The following table summarizes the change in volume per atom, distance to the site's neighbours, substitution energy and maximum gap near the Fermi level calculated for 10 point defects in crystals that contain oxygen, where every calculation used PBEsol in Quantum ESPRESSO.

```
crystal	crystal structure	defect	change in volume (%)	mean distance to neighbours (Å)	substitution energy (eV)	max. gap near the Fermi level (eV)
Al3NO3	R-3m	C-doped, cell of 28 atoms	1.362	1.9636	5.1	2.20
YCuO2	R-3m	Mg-doped, cell of 28 atoms	0.486	1.9214	-0.9	1.79
MgZnO2	Pmmn	F-doped, −2% biaxial strain in the (010) plane, cell of 32 atoms	1.975	2.2139	1.4	2.32
YTaO4	P2_1	N-doped, cell of 24 atoms	1.123	2.3350	5.1	2.19
ScGaCu2O4	P-3m1	In-doped, cell of 32 atoms	2.726	2.1593	0.6	0.96
LiNbO2	P6_3/mmc	Ca-doped, cell of 32 atoms	3.602	2.2159	1.4	1.64
AlGa2InO6	R3	Sn-doped, cell of 40 atoms	1.015	2.1676	1.5	2.35
SrLaAlO4	I4mm	Br-doped, cell of 35 atoms	4.132	2.5408	5.1	2.94
MgZn2O3	P-3m1	Sb-doped, +3% biaxial strain in the (0001) plane, cell of 24 atoms	3.971	2.2726	6.4	0.30
Li2AlGaO4	C2/m	Si-doped, cell of 32 atoms	1.023	1.8233	0.8	4.49
```

Across the table, the distance to the site's neighbours generally follows the change in volume per atom: where the change in volume per atom is larger, the distance to the site's neighbours is usually larger too. Not all pairs follow the trend. For In-doped ScGaCu2O4, the change in volume per atom is larger than for N-doped YTaO4 (2.726 % against 1.123 %), while the distance to the site's neighbours of In-doped ScGaCu2O4 (2.1593 Å) is smaller than that of N-doped YTaO4 (2.3350 Å). The largest change in volume per atom in the table is found for Br-doped SrLaAlO4, at 4.132 %, and the smallest for Mg-doped YCuO2, at 0.486 %.

All defects are neutral, and their energies refer to atoms exchanged with the pure elements.